Computed surface energy and mean nearest-neighbour distance across films that contain zinc

The table lists the surface energy and mean nearest-neighbour distance of 9 films that contain zinc, calculated with SevenNet-0 in SevenNet.

```
crystal          crystal structure    film  surface energy (J/m²)  mean nearest-neighbour distance (Å)
Zn2TeSe(11-20)                P3m1   4.2 Å                  0.150                                 2.46
Zn2CdS3(110)                Cmc2_1  17.5 Å                  0.393                                 2.37
Zn2SeS(10-10)               P6_3mc  10.3 Å                  0.426                                 2.33
ZnSnP2(110)                  I-42d   7.9 Å                  0.544                                 2.41
CaZn2Si2(100)                 Imm2   6.1 Å                  0.557                                 2.60
ZnBe3O4(110)                  Amm2   5.1 Å                  0.993                                 1.59
ZnNi(110)                   P4/mmm  11.3 Å                  1.398                                 2.49
MgZn4O5(100)                  C2/m   4.3 Å                  1.552                                 1.90
ZnAl3FeNi3(110)               P4mm   4.1 Å                  1.571                                 2.41
```

Sorting by mean nearest-neighbour distance does not bring the surface energy into any clear order. Of all the entries, CaZn2Si2(100) has the largest mean nearest-neighbour distance, at 2.60 Å. The smallest mean nearest-neighbour distance, 1.59 Å, is found for ZnBe3O4(110).